None of the values in this table are measured. The mean nearest-neighbour distance, maximum zone-centre phonon frequency without LO shift and density of these 16 crystals of space group Pm-3m come from PBE calculations carried out in VASP 6.6.1. The mean atomic mass follows from the formula of each crystal and was not calculated.

| crystal | mean nearest-neighbour distance (Å) | max. phonon at Γ, no LO shift (cm⁻¹) | mean atomic mass (u) | density (g/cm³) |
|---|---|---|---|---|
| Pb3SbN | 2.7679 | 72 | 151.5 | 9.41 |
| Ga4N | 2.3669 | 215 | 58.6 | 5.82 |
| Ca3CdF8 | 2.3859 | 380 | 32.1 | 3.82 |
| Ca3AsN | 2.5827 | 348 | 41.8 | 3.20 |
| CeB6 | 1.8333 | 1302 | 29.3 | 4.88 |
| HgRu3C | 2.2226 | 437 | 103.2 | 12.38 |
| ScSi4Sn3 | 2.8152 | 277 | 64.2 | 4.78 |
| Zn3CdF8 | 2.2337 | 447 | 38.4 | 5.46 |
| Ti3InN4 | 2.1923 | 609 | 39.3 | 6.19 |
| Li4Br3Cl | 2.7135 | 196 | 37.9 | 3.15 |
| Ti3TlC | 2.3060 | 623 | 72.0 | 7.74 |
| Mg3CdS4 | 2.6552 | 279 | 39.2 | 3.48 |
| Ni4N | 2.0195 | 527 | 49.8 | 7.96 |
| Sr3SnO | 2.8047 | 236 | 79.5 | 4.75 |
| Ca3SiO | 2.5569 | 338 | 32.9 | 2.59 |
| Y4Bi3Sb | 3.1472 | 149 | 138.0 | 7.35 |

In most cases, going to a crystal with a higher maximum zone-centre phonon frequency without LO shift brings a smaller mean nearest-neighbour distance. A counterexample is Ca3AsN, which has a higher maximum zone-centre phonon frequency without LO shift than Ga4N (348 cm⁻¹ against 215 cm⁻¹) and still a mean nearest-neighbour distance that is larger (2.5827 Å against 2.3669 Å). Here is a further case. Compare ScSi4Sn3, whose maximum zone-centre phonon frequency without LO shift is 277 cm⁻¹, with Li4Br3Cl, whose maximum zone-centre phonon frequency without LO shift is 196 cm⁻¹. Although ScSi4Sn3 has the higher maximum zone-centre phonon frequency without LO shift, its mean nearest-neighbour distance of 2.8152 Å is larger than the 2.7135 Å found for Li4Br3Cl.